# Density of states near the Fermi level, surface energy and work function across a set of films with (11-20) faces that contain silicon

We calculated the density of states near the Fermi level, surface energy and work function of 8 films with (11-20) faces that contain silicon with PBEsol, running the calculations in Quantum ESPRESSO 7.5. The table gathers the results.

| crystal | crystal structure | film | DOS within 0.2 eV of the Fermi level (states/eV per atom) | surface energy (J/m²) | work function (eV) |
|---|---|---|---|---|---|
| CoCuSi4(11-20) | R-3m | 5.8 Å | 0.51 | 1.49 | 5.0 |
| TiNiSi4(11-20) | R-3m | 9.1 Å | 0.42 | 1.64 | 4.7 |
| Si4GeC(11-20) | P3m1 | 5.4 Å | 0.20 | 0.81 | 4.6 |
| HfTaSi2(11-20) | R-3m | 7.3 Å | 0.54 | 2.03 | 4.5 |
| ScAuSi(11-20) | P-6m2 | 8.4 Å | 0.58 | 1.71 | 4.4 |
| TaSiC2(11-20) | R3m | 8.0 Å | 0.24 | 2.09 | 4.2 |
| LaRu3SiSb(11-20) | P-6m2 | 11.5 Å | 0.83 | 1.64 | 4.1 |
| V2SiC(11-20) | R-3m | 4.3 Å | 0.58 | 2.61 | 4.0 |

Scanning the surface energy column, you will find the largest value for V2SiC(11-20), at 2.61 J/m², and the smallest for Si4GeC(11-20), at 0.81 J/m². Sort the rows by work function and the surface energy mostly drops as you go, so a larger work function usually means a lower surface energy. The trend breaks for HfTaSi2(11-20) and LaRu3SiSb(11-20): HfTaSi2(11-20) has a larger work function (4.5 eV, against 4.1 eV for LaRu3SiSb(11-20)), but the surface energy of HfTaSi2(11-20) is higher, at 2.03 J/m² against 1.64 J/m².